The table below lists the mean nearest-neighbour distance, Debye temperature and estimated Vickers hardness of 7 crystals of three elements, all calculated with MACE-MPA-0 in MACE.

<table>
<tr><th>crystal</th><th>mean nearest-neighbour distance (Å)</th><th>elastic Debye temperature (K)</th><th>estimated Vickers hardness (GPa)</th></tr>
<tr><td>Ga5P4N (R3m)</td><td>2.2559</td><td>377</td><td>6</td></tr>
<tr><td>Al8As7P (Cm)</td><td>2.4509</td><td>378</td><td>5</td></tr>
<tr><td>AlGa2As3 (P3m1)</td><td>2.4788</td><td>315</td><td>5</td></tr>
<tr><td>SiGe2Sn (Pmm2)</td><td>2.4937</td><td>275</td><td>4</td></tr>
<tr><td>GaInAs2 (P-4m2)</td><td>2.5774</td><td>242</td><td>4</td></tr>
<tr><td>Al3InSb4 (Pmm2)</td><td>2.7025</td><td>235</td><td>3</td></tr>
<tr><td>GaIn4Sb5 (Imm2)</td><td>2.7921</td><td>190</td><td>3</td></tr>
</table>

The Debye temperature is highest for Al8As7P (378 K) and lowest for GaIn4Sb5 (190 K). The mean nearest-neighbour distance and the Debye temperature broadly run against each other: where the mean nearest-neighbour distance is larger, the Debye temperature is usually lower. The tendency breaks down for Al8As7P and Ga5P4N: Al8As7P has the larger mean nearest-neighbour distance of the two (2.4509 Å against 2.2559 Å), yet its Debye temperature (378 K) is higher than that of Ga5P4N (377 K).